Every value in the table below is a calculated one: the unnamed code was used with r2SCAN+D4 to obtain the elastic constant C12 and elastic constant C44 of 10 crystals that contain gallium.

| crystal | C12 (GPa) | C44 (GPa) |
|---|---|---|
| GaAlAs2 (R3m) | 46 | 41 |
| AlGaS3 (R3c) | 82 | 38 |
| GaInCu2O4 (P-6m2) | 94 | 23 |
| GaAs (zinc blende) | 52 | 62 |
| LuGaO3 (R-3) | 173 | 77 |
| Ga2SeS (P-6m2) | 29 | 9 |
| Ga3InSe2S2 (P3m1) | 28 | 9 |
| Ga4TeSe2S (P3m1) | 26 | 8 |
| Ga2TeSe (P-6m2) | 22 | 8 |
| GaAlSb2 (R3m) | 34 | 30 |

It helps to split the table in two. Of the crystals, 4 contain selenium, and their mean elastic constant C44 is 8 GPa, whereas the other crystals have a mean of 45 GPa. Crystals with a higher elastic constant C44 tend to have a higher elastic constant C12 as well, although the trend is not strict. Look at GaAlAs2 and GaInCu2O4 to see that the rule is not strict: GaAlAs2 has a higher elastic constant C44 (41 GPa against 23 GPa), but a lower elastic constant C12 (46 GPa against 94 GPa).